## Density of states near the Fermi level, outward shift of the neighbours, defect formation energy and maximum shift of a host atom of point defects in crystals that contain sulfur

Calculations with PBE+D3(BJ) in GPAW yielded the density of states near the Fermi level, outward shift of the neighbours, defect formation energy and maximum shift of a host atom of 9 point defects in crystals that contain sulfur, which are listed below.

```
crystal   crystal structure                                               defect  DOS within 0.4 eV of the Fermi level (states/eV per atom)  mean outward shift of neighbours (Å)  defect formation energy (eV)  max. shift of a host atom (Å)
HfSeS                 P-6m2          Hf vacancy (next to 6 Se), cell of 23 atoms                                                       0.30                                  −0.2                           5.1                          0.545
TaWSe2S2               P3m1                         Ta vacancy, cell of 23 atoms                                                       0.25                                   0.0                           4.4                          0.149
NbMoS4                P-6m2                   S-on-Nb antisite, cell of 24 atoms                                                       0.21                                   0.0                           4.7                          0.137
Ta2WMoS8               Pmm2  S vacancy (next to 1 Mo and 2 Ta), cell of 23 atoms                                                       0.40                                  −0.1                           3.3                          0.088
ZrTaS4                 P2/m                  Ta-on-Zr antisite, cell of 24 atoms                                                       0.40                                  −0.1                           1.6                          0.079
Hf2TeS3                P3m1            S vacancy (site 2 of 3), cell of 23 atoms                                                       0.35                                   0.0                           4.4                          0.068
TaMo3S8               P-6m2    Ta-on-Mo antisite (site 1 of 2), cell of 36 atoms                                                       0.25                                   0.0                          −0.5                          0.039
NbW2MoS8               P3m1            S vacancy (site 7 of 8), cell of 35 atoms                                                       0.20                                   0.0                           3.6                          0.030
VMoSe2S2               P3m1    S-on-Se antisite (next to 3 Mo), cell of 24 atoms                                                       0.28                                   0.0                          −0.5                          0.025
```

The maximum shift of a host atom is largest for the Hf vacancy in HfSeS (0.545 Å) and smallest for the S-on-Se antisite in VMoSe2S2 (0.025 Å). The maximum shift of a host atom tends to be larger where the defect formation energy is higher, although the trend is not strict. An exception is the S vacancy in Hf2TeS3: its defect formation energy (4.4 eV) is higher than that of the S vacancy in Ta2WMoS8 (3.3 eV), yet its maximum shift of a host atom (0.068 Å) is smaller than that of the S vacancy in Ta2WMoS8 (0.088 Å).

The energies of the neutral defects studied here correspond to the exchange of atoms with the pure elements.